This table covers 17 point defects in crystals that contain arsenic. Its columns give the distance to the site's neighbours and change in volume per atom, computed with MACE-MPA-0 using MACE.

| crystal | crystal structure | defect | mean distance to neighbours (Å) | change in volume (%) |
|---|---|---|---|---|
| Ga2AsP | P-4m2 | C-doped, cell of 32 atoms | 2.0626 | -2.6 |
| Ga3As2P | P3m1 | C-doped, +0.5% biaxial strain in the (0001) plane, cell of 24 atoms | 2.1284 | -1.5 |
| Al7GaAs8 | P-4m2 | Si-doped, cell of 32 atoms | 2.4152 | -1.2 |
| Al3Sb2As | P3m1 | 6.25% Si | 2.4613 | -1.0 |
| GaAlAs2 | R3m | P-doped, cell of 28 atoms | 2.3922 | -0.9 |
| ScAlAs2 | R-3m | 12.5% S | 2.7158 | -0.7 |
| Al3Ga4As7 | C2 | Ge-doped, cell of 28 atoms | 2.4976 | -0.4 |
| Ga2SbAs | P3m1 | Zn-doped, cell of 36 atoms | 2.5704 | -0.3 |
| Ga2InAs2P | P3m1 | 5.56% Si | 2.3987 | -0.3 |
| BaRu2As2 | I4/mmm | Ga-doped, cell of 25 atoms | 2.4878 | -0.2 |
| InAs | zinc blende | 25% Mg | 2.6501 | 0.0 |
| Ga2In3As2P3 | R3m | Cd-doped, cell of 30 atoms | 2.6050 | 0.0 |
| SrGa2As2 | P2/m | 6.25% Zn | 2.5220 | 0.2 |
| Si3As4 | P31c | Al-doped, cell of 28 atoms | 2.4841 | 0.6 |
| GaAs | zinc blende | Pb-doped, cell of 32 atoms | 2.7247 | 2.3 |
| AlAs | wurtzite | 12.5% Pb | 2.7095 | 3.3 |
| In4As2PN | Cm | Ge-doped, cell of 32 atoms | 2.6663 | 3.7 |

Put the change in volume per atom next to the distance to the site's neighbours. Where the change in volume per atom is larger, the distance to the site's neighbours is mostly larger as well. Compare Al-doped Si3As4 with ScAlAs2 with 12.5% S. The change in volume per atom is 0.6 % for Al-doped Si3As4 and -0.7 % for ScAlAs2 with 12.5% S. The distance to the site's neighbours is 2.4841 Å for Al-doped Si3As4 and 2.7158 Å for ScAlAs2 with 12.5% S. So here the trend breaks, since the distance to the site's neighbours of Al-doped Si3As4 is smaller.